### Table of computed density of states near the Fermi level, surface energy and work function for films that contain titanium

Calculations with PBE in Quantum ESPRESSO provided the density of states near the Fermi level, surface energy and work function of the 11 films that contain titanium collected in the following table.

| crystal | crystal structure | film | DOS within 0.2 eV of the Fermi level (states/eV per atom) | surface energy (J/m²) | work function (eV) |
|---|---|---|---|---|---|
| HfTi2N3(001) | Immm | 13.9 Å | 0.39 | 2.606 | 3.250 |
| TiNbSi4(010) | Amm2 | 7.1 Å | 0.49 | 1.799 | 4.571 |
| HfTiN2(001) | Pmmn | 12.5 Å | 0.52 | 2.757 | 3.639 |
| Ti2SiGe3(100) | C2 | 8.7 Å | 0.56 | 1.372 | 4.216 |
| Ti2SnC(11-20) | P6_3/mmc | 7.9 Å | 0.58 | 1.952 | 3.704 |
| TiAl4(110) | C2/m | 9.0 Å | 0.67 | 1.285 | 4.177 |
| TiAl3(100) | I4/mmm | 7.7 Å | 0.75 | 1.812 | 4.346 |
| Zr3TiN2(010) | Amm2 | 15.4 Å | 0.78 | 2.146 | 3.353 |
| Ti4CN(100) | Cmmm | 14.1 Å | 0.80 | 2.584 | 3.616 |
| Ti2Pd(110) | I4/mmm | 8.8 Å | 1.40 | 1.937 | 4.015 |
| TiW(010) | Cmmm | 11.4 Å | 1.45 | 2.413 | 4.562 |

Among the crystals in the table, TiW(010) has the highest density of states near the Fermi level, at 1.45 states/eV per atom, and HfTi2N3(001) has the lowest density of states near the Fermi level, at 0.39 states/eV per atom. The density of states near the Fermi level does not follow the work function in any recognizable way across the crystals listed. The crystals TiNbSi4(010) and TiW(010) are almost equal in work function (4.571 eV and 4.562 eV) but distinctly different in density of states near the Fermi level (0.49 states/eV per atom and 1.45 states/eV per atom).